# A table of copper-doped crystals with their distance to the site's neighbours and maximum atomic spin moment

The following table holds 15 copper-doped crystals. For each of them the distance to the site's neighbours and maximum atomic spin moment were calculated with r2SCAN, and the program used was the unnamed code.

```
crystal     crystal structure                      defect  mean distance to neighbours (Å)  max. spin moment of an atom (μB)
Zn2Cd2HgS5                R3m  Cu-doped, cell of 40 atoms                            2.355                             0.384
Mg2ZnSe2S              Cmc2_1  Cu-doped, cell of 48 atoms                            2.370                             0.429
ZnGeN2                 Pna2_1  Cu-doped, cell of 32 atoms                            2.034                             0.559
ZnCdO2                   P3m1  Cu-doped, cell of 36 atoms                            2.013                             0.647
GaN               zinc blende  Cu-doped, cell of 32 atoms                            1.980                             0.705
MgPbO3                    R3c  Cu-doped, cell of 40 atoms                            2.089                             0.767
CaF2                 fluorite  Cu-doped, cell of 24 atoms                            2.275                             0.796
Ga2O3                    C2/m  Cu-doped, cell of 30 atoms                            1.870                             0.970
CoSi                CsCl type  Cu-doped, cell of 32 atoms                            2.424                             0.984
In2CoAu2                 P3m1  Cu-doped, cell of 30 atoms                            2.813                             1.754
MnAlCo2               Heusler  Cu-doped, cell of 32 atoms                            2.428                             3.022
FeNi                   P4/mmm  Cu-doped, cell of 32 atoms                            2.502                             3.032
FeCo2Si               Heusler  Cu-doped, cell of 32 atoms                            2.442                             3.127
FeIr4                    I4/m  Cu-doped, cell of 30 atoms                            2.704                             3.214
MnCo2Ge               Heusler  Cu-doped, cell of 32 atoms                            2.424                             3.342
```

The distance to the site's neighbours is largest for Cu-doped In2CoAu2, at 2.813 Å, and smallest for Cu-doped Ga2O3, at 1.870 Å. There is a tendency for the maximum atomic spin moment and the distance to the site's neighbours to rise together: crystals with a larger maximum atomic spin moment usually have a larger distance to the site's neighbours.

Cu-doped Ga2O3 and Cu-doped Zn2Cd2HgS5 go against the tendency. Although the maximum atomic spin moment of Cu-doped Ga2O3 is larger (0.970 μB versus 0.384 μB), its distance to the site's neighbours is smaller than that of Cu-doped Zn2Cd2HgS5 (1.870 Å versus 2.355 Å). Compare also Cu-doped MnCo2Ge with Cu-doped In2CoAu2: with 3.342 μB against 1.754 μB, the maximum atomic spin moment of Cu-doped MnCo2Ge is larger, and still the distance to the site's neighbours of Cu-doped MnCo2Ge is smaller, at 2.424 Å against 2.813 Å for Cu-doped In2CoAu2. Take Cu-doped Ga2O3 and Cu-doped CoSi: their maximum atomic spin moments (0.970 μB and 0.984 μB) are close, while their distances to the site's neighbours (1.870 Å and 2.424 Å) are clearly apart. The 3 crystals that contain oxygen have a mean distance to the site's neighbours of 1.991 Å, the others one of 2.396 Å.